**Films with (11-20) faces: calculated band gap, electron affinity and ionisation energy**

Calculated values of the band gap, electron affinity and ionisation energy are reported for 8 films with (11-20) faces. The unnamed code was used throughout, with HSE06 as the method. All calculations were performed on geometries previously relaxed with PBE.

```
crystal,crystal structure,film,band gap (eV),electron affinity (eV),ionisation energy (eV)
CuScO2(11-20),P6_3/mmc,8.1 Å,3.40,1.51,4.907
ScAlMgO4(11-20),R3m,6.5 Å,5.11,1.73,6.842
RbTlSnF6(11-20),P3m1,12.4 Å,6.20,2.42,8.620
InCuO2(11-20),R-3m,6.7 Å,1.44,3.97,5.402
ScInO3(11-20),R3c,5.5 Å,3.26,4.17,7.429
In2AsP(11-20),R3m,6.4 Å,1.15,4.27,5.429
Al3GaInAs5(11-20),R3m,6.2 Å,0.93,4.68,5.614
BP(11-20),R-3m,8.1 Å,1.08,4.80,5.874
```

Among the crystals considered, RbTlSnF6(11-20) has the largest band gap, at 6.20 eV, while the smallest band gap, 0.93 eV, is obtained for Al3GaInAs5(11-20). A larger band gap is generally accompanied by a smaller electron affinity, although the trend is not strict. A deviation is observed for RbTlSnF6(11-20) compared with CuScO2(11-20). Its band gap is larger (6.20 eV against 3.40 eV), but its electron affinity (2.42 eV) is larger than that of CuScO2(11-20) (1.51 eV). The 4 crystals that contain indium have a mean band gap of 1.69 eV, compared with 3.95 eV for the others.